Band gaps across crystals of three elements

What follows are the calculated band gaps of 9 crystals of three elements. The method was evGW0@r2SCAN, and the program was VASP. The geometries used here were relaxed in advance with HSE06. No calculation was needed for the mean atomic mass. The chemical formula fixes it.

\begin{tabular}{lrrr}
\hline
crystal & structure & mean atomic mass (u) & band gap (eV) \\
\hline
SrSnO3 & Imma & 51 & 4.012 \\
GaAlSb2 & P3m1 & 85 & 1.105 \\
NaCdF3 & cubic perovskite & 38 & 6.283 \\
MgCN2 & R-3m & 16 & 6.689 \\
Sc2InN3 & C2/c & 41 & 2.507 \\
Ge2Bi2Te5 & Cm & 133 & 0.415 \\
Sc2AlN3 & I4/mmm & 26 & 1.154 \\
Ge2Bi2Se5 & Cm & 106 & 0.525 \\
SiGe5N8 & Pm & 36 & 4.837 \\
\hline
\end{tabular}

MgCN2 has the largest band gap in the table. The smallest belongs to Ge2Bi2Te5. The band gap and the mean atomic mass mostly pull in opposite directions. A larger band gap usually comes with a lower mean atomic mass. The tendency does not hold for SrSnO3 and Sc2AlN3. Of the two, SrSnO3 has the larger band gap, at 4.012 eV compared with 1.154 eV. But its mean atomic mass of 51 u is higher than the 26 u of Sc2AlN3.